# Computed mean nearest-neighbour distance and maximum atomic spin moment of films that contain nickel

We calculate the mean nearest-neighbour distance and maximum atomic spin moment of 19 films that contain nickel with PBEsol, using VASP 6.6.1, and collect the results below.

<table>
<tr><th>crystal</th><th>crystal structure</th><th>film</th><th>mean nearest-neighbour distance (Å)</th><th>max. spin moment of an atom (μB)</th></tr>
<tr><td>TiNiO3(0001)</td><td>R-3</td><td>9.0 Å</td><td>1.87</td><td>1.45</td></tr>
<tr><td>FeNiB2(010)</td><td>Amm2</td><td>5.7 Å</td><td>1.91</td><td>1.91</td></tr>
<tr><td>Fe3NiP2(100)</td><td>Pmn2_1</td><td>3.5 Å</td><td>2.23</td><td>2.15</td></tr>
<tr><td>Fe2Ni(110)</td><td>Cmme</td><td>5.8 Å</td><td>2.35</td><td>2.81</td></tr>
<tr><td>CoNiCu(11-20)</td><td>P3m1</td><td>4.9 Å</td><td>2.36</td><td>1.85</td></tr>
<tr><td>CoNiPt(110)</td><td>I4mm</td><td>3.7 Å</td><td>2.37</td><td>1.98</td></tr>
<tr><td>Fe3Ni(010)</td><td>Cmmm</td><td>3.9 Å</td><td>2.37</td><td>2.69</td></tr>
<tr><td>Co2Ni2Cu(001)</td><td>Immm</td><td>6.2 Å</td><td>2.37</td><td>1.85</td></tr>
<tr><td>FeNi2(110)</td><td>Pmmm</td><td>4.0 Å</td><td>2.38</td><td>2.80</td></tr>
<tr><td>FeNi(110)</td><td>P4/mmm</td><td>6.9 Å</td><td>2.40</td><td>2.89</td></tr>
<tr><td>Co2NiPt(001)</td><td>–</td><td>9 Å, Ni at the surface</td><td>2.41</td><td>1.85</td></tr>
<tr><td>MnAlNi2(110)</td><td>–</td><td>8 Å, Mn at the surface</td><td>2.42</td><td>3.62</td></tr>
<tr><td>MnNi(110)</td><td>CsCl type</td><td>8.1 Å</td><td>2.43</td><td>3.67</td></tr>
<tr><td>Ni3Au2(0001)</td><td>–</td><td>10 Å, Au at the surface</td><td>2.44</td><td>0.67</td></tr>
<tr><td>GaNi3(111)</td><td>–</td><td>8 Å, Ga at the surface</td><td>2.45</td><td>0.28</td></tr>
<tr><td>FeNiPd(010)</td><td>Imm2</td><td>7.0 Å</td><td>2.47</td><td>3.04</td></tr>
<tr><td>NiPt(10-10)</td><td>R-3m</td><td>3.9 Å</td><td>2.47</td><td>0.88</td></tr>
<tr><td>Ni3Pt2(001)</td><td>C2/m</td><td>4.1 Å</td><td>2.47</td><td>0.90</td></tr>
<tr><td>CoNi2Pt3(110)</td><td>P4/mmm</td><td>7.5 Å</td><td>2.54</td><td>1.98</td></tr>
</table>

The maximum atomic spin moment gives no useful indication of the mean nearest-neighbour distance here. At 3.67 μB, the maximum atomic spin moment of MnNi(110) is the largest in the set. GaNi3(111) has the smallest, 0.28 μB. Crystals that contain iron, 7 in all, average 2.61 μB in maximum atomic spin moment, against 1.75 μB for the remainder.